Minimum direct gaps of crystals that contain strontium

The table lists the minimum direct gaps of 8 crystals that contain strontium, calculated with r2SCAN+rVV10 in VASP 6.6.1. The geometries used here come from earlier relaxations with rev-vdW-DF2. Unlike the other columns, the mean atomic mass is fixed by the formula alone.

```
crystal	minimum direct gap (eV)	mean atomic mass (u)
SrPbPI (R3m)	1.837	113.2
Sr2Bi2Se5 (P-3m1)	0.892	109.8
SrSnI2Br2 (R3m)	2.518	103.3
Sr2Pb2SO3 (Fmm2)	0.839	83.7
SrGeI2F2 (R-3m)	2.604	75.3
Sr2TaBiO6 (Pmm2)	2.512	66.1
SrSnO2 (P4mm)	1.440	59.6
SrGeS2 (Pmc2_1)	1.103	56.1
```

Of all entries, SrGeI2F2 has the largest minimum direct gap (2.604 eV) and Sr2Pb2SO3 the smallest minimum direct gap (0.839 eV). Sorting the rows by mean atomic mass leaves the minimum direct gap without any recognisable pattern. The 3 crystals that contain iodine have a mean minimum direct gap of 2.320 eV, the others a mean of 1.357 eV.